## Net spin moment per atom and band gap for a set of crystals that contain bromine

For 6 crystals that contain bromine, the table gives the net spin moment per atom and band gap as calculated with PBE in SIESTA. The structures used here are those relaxed with PBEsol.

| crystal | structure | net moment per atom (μB) | band gap (eV) |
|---|---|---|---|
| CsVBr3 | P6_3/mmc | 0.600 | 0.511 |
| LiCrPBr | P3m1 | 0.750 | 0.488 |
| MnSbS2Br | C2/m | 1.000 | 0.477 |
| VAsBr | Cmmm | 0.000 | 0.000 |
| Cs4LiFeBr8 | P4/mmm | 0.203 | 0.000 |
| CsCuBrCl2 | Cmcm | 0.000 | 0.000 |

In most cases, a crystal whose net spin moment per atom is larger also has a larger band gap. Compare MnSbS2Br with CsVBr3: the net spin moment per atom is 1.000 μB and 0.600 μB, so MnSbS2Br has the larger net spin moment per atom. The band gap of MnSbS2Br (0.477 eV) is nevertheless smaller than that of CsVBr3 (0.511 eV).